### Crystals that contain oxygen: minimum direct gaps

Calculations with PBE in Quantum ESPRESSO 7.5 supplied the minimum direct gaps for the 8 crystals that contain oxygen listed here. The atomic positions and cell shapes come from a prior relaxation at the PBEsol level. Unlike the other columns, the mean atomic mass was not calculated but derived from each formula.

| crystal | structure | mean atomic mass (u) | minimum direct gap (eV) |
|---|---|---|---|
| HfO2 | P2_1/c | 70.2 | 4.26 |
| NaLaTi2O6 | P4/mmm | 35.4 | 2.25 |
| Bi2SO2 | I4/mmm | 96.4 | 1.65 |
| KLaZr2O6 | Amm2 | 45.6 | 3.55 |
| La2YAlO6 | Amm2 | 49.0 | 3.15 |
| ScNO4 | I-4 | 20.5 | 2.94 |
| SiGe3O8 | C2/m | 31.2 | 2.37 |
| Hf3TiO8 | Cmmm | 59.3 | 2.65 |

Knowing the mean atomic mass of one of these crystals says little about its minimum direct gap.

Whether all of these crystals can be prepared is not something these calculations can settle, and several of them have so far existed only in theory.